The density of states near the Fermi level and work function listed here for 17 films with (001) faces are calculated values. We obtained them with PW91 in SIESTA. The atomic positions and cell shapes were taken from a prior relaxation with PBE.

| crystal | crystal structure | film | DOS within 0.2 eV of the Fermi level (states/eV per atom) | work function (eV) |
|---|---|---|---|---|
| W3Si4As2(001) | – | 12 Å, As at the surface | 0.72 | 4.9 |
| CoRu(001) | P2/m | 6.4 Å | 1.58 | 4.8 |
| NiSi(001) | P2_13 | 11.3 Å | 0.37 | 4.6 |
| FeMo2(001) | Fmmm | 12.9 Å | 0.87 | 4.6 |
| TaW2(001) | Fmmm | 13.6 Å | 0.61 | 4.5 |
| InTe(001) | rock salt | 9.4 Å | 0.44 | 4.5 |
| W3Si4Ge2(001) | – | 12 Å, Ge at the surface | 0.64 | 4.4 |
| AlPt(001) | P2_13 | 9.8 Å | 0.29 | 4.4 |
| WSi2(001) | – | 12 Å, Si at the surface | 0.51 | 4.4 |
| Ni3Sn2(001) | Pnma | 16.4 Å | 0.69 | 4.4 |
| RhGe(001) | Pnma | 13.0 Å | 0.48 | 4.4 |
| HfSi2(001) | Cmcm | 3.7 Å | 0.61 | 4.1 |
| Ni3Sn4(001) | C2/m | 15.3 Å | 0.56 | 4.1 |
| Ti3Sn(001) | Cmcm | 4.7 Å | 1.97 | 3.9 |
| TiSiGe(001) | C2/c | 6.5 Å | 0.99 | 3.8 |
| Fe2Co3(001) | I4/mmm | 21.3 Å | 0.66 | 3.7 |
| Ti4NbN5(001) | Immm | 15.2 Å | 0.44 | 2.8 |

Sorting by work function does not put the crystals in any recognisable order of density of states near the Fermi level. Of the crystals listed, Ti3Sn(001) has the highest density of states near the Fermi level (1.97 states/eV per atom) and AlPt(001) the lowest (0.29 states/eV per atom). Of the crystals in the table, 3 contain titanium. Their density of states near the Fermi level averages 1.13 states/eV per atom, while the other crystals average 0.65 states/eV per atom.